The following table holds calculated density of states near the Fermi level, defect formation energy, maximum shift of a host atom and outward shift of the neighbours for 8 point defects in crystals that contain ruthenium. The calculations used r2SCAN+SOC and were run in the unnamed code.

| crystal | crystal structure | defect | DOS within 0.4 eV of the Fermi level (states/eV per atom) | defect formation energy (eV) | max. shift of a host atom (Å) | mean outward shift of neighbours (Å) |
|---|---|---|---|---|---|---|
| Al3Rh2Ru | P4/mmm | Ru-on-Al antisite (14-fold site), cell of 24 atoms | 0.4 | 3.240 | 0.08 | 0.011 |
| Sc3AuRu2 | P4/mmm | Au-on-Ru antisite, cell of 24 atoms | 0.4 | −0.329 | 0.06 | 0.057 |
| Al3Ru4Mo | I4/mmm | Ru-on-Mo antisite, cell of 32 atoms | 0.5 | 1.638 | 0.01 | 0.003 |
| AlRu | CsCl type | Al vacancy, cell of 31 atoms | 0.8 | 4.665 | 0.08 | −0.076 |
| LiZn2Ru | Heusler | Ru-on-Li antisite, cell of 32 atoms | 0.6 | 0.730 | 0.04 | −0.002 |
| Nb3Ru | P4/mmm | Ru vacancy, cell of 31 atoms | 0.7 | 3.606 | 0.05 | −0.048 |
| V15Ru | Pm-3m | V vacancy (site 3 of 4), cell of 31 atoms | 1.3 | 2.820 | 0.14 | −0.135 |
| Al4Co2CuRu | I4/mmm | Cu-on-Ru antisite, cell of 32 atoms | 0.4 | 1.132 | 0.02 | 0.006 |

The outward shift of the neighbours ranges from −0.135 Å for the V vacancy in V15Ru to 0.057 Å for the Au-on-Ru antisite in Sc3AuRu2. In most cases, where the outward shift of the neighbours is larger, the density of states near the Fermi level is lower. Energies of the neutral defects are referred to the pure elements, with which the atoms are exchanged.